## Mean nearest-neighbour distance and surface energy in films with (010) faces that contain boron

This table holds mean nearest-neighbour distance and surface energy of 7 films with (010) faces that contain boron. Each value is a PET-OMat-S result from UPET 0.3.1.

```
crystal         crystal structure    film  mean nearest-neighbour distance (Å)  surface energy (J/m²)
TlBS3(010)                 P2_1/c   5.9 Å                               2.1669                    0.0
AlInB2Sb4(010)                 Cm  10.1 Å                               2.4057                    0.3
B3SbAs2(010)                 Imm2  15.7 Å                               2.1059                    1.5
FeNiB2(010)                Pmc2_1   7.9 Å                               1.9185                    2.3
CoNiB2(010)                  Amm2   5.8 Å                               1.9112                    2.7
VCr3B3C(010)                 Amm2   7.3 Å                               1.9169                    3.5
FeB4(010)                    Pnnm   7.9 Å                               1.7430                    3.8
```

Of all entries, FeB4(010) shows the highest surface energy (3.8 J/m²) and TlBS3(010) the lowest (0.0 J/m²). As a rule, where the surface energy is higher, the mean nearest-neighbour distance is smaller. The tendency does not always hold. For AlInB2Sb4(010), the surface energy is higher than for TlBS3(010) (0.3 J/m² against 0.0 J/m²), and still its mean nearest-neighbour distance is larger (2.4057 Å against 2.1669 Å).